This table holds calculated maximum atomic spin moment and gap between filled and empty levels for 8 gallium vacancies in crystals that contain nitrogen. The method was PBE, and the program was Quantum ESPRESSO 7.5.

```
crystal,crystal structure,defect,max. spin moment of an atom (μB),gap between filled and empty levels (eV)
GaAl3N4,Pm,"Ga vacancy, cell of 31 atoms",0.45,0.39
AlGaIn2N4,Pm,"Ga vacancy, cell of 31 atoms",0.46,0.08
AlGa2In3N6,Cm,"Ga vacancy (site 1 of 2), cell of 35 atoms",0.49,0.05
GaInN2,P3m1,"Ga vacancy (site 3 of 3), cell of 35 atoms",0.51,0.04
GaIn2N3,P3m1,"Ga vacancy (site 1 of 2), cell of 35 atoms",0.52,0.00
Ga5InN6,P3m1,"Ga vacancy (site 5 of 5), cell of 35 atoms",0.52,0.00
Ga3InN4,P6_3mc,"Ga vacancy, cell of 31 atoms",0.53,0.14
AlGaInN3,Pmm2,"Ga vacancy, cell of 23 atoms",0.56,0.21
```

No clear link between gap between filled and empty levels and maximum atomic spin moment appears here. At the ends of the maximum atomic spin moment range stand the Ga vacancy in GaAl3N4, with 0.45 μB, and the Ga vacancy in AlGaInN3, with 0.56 μB.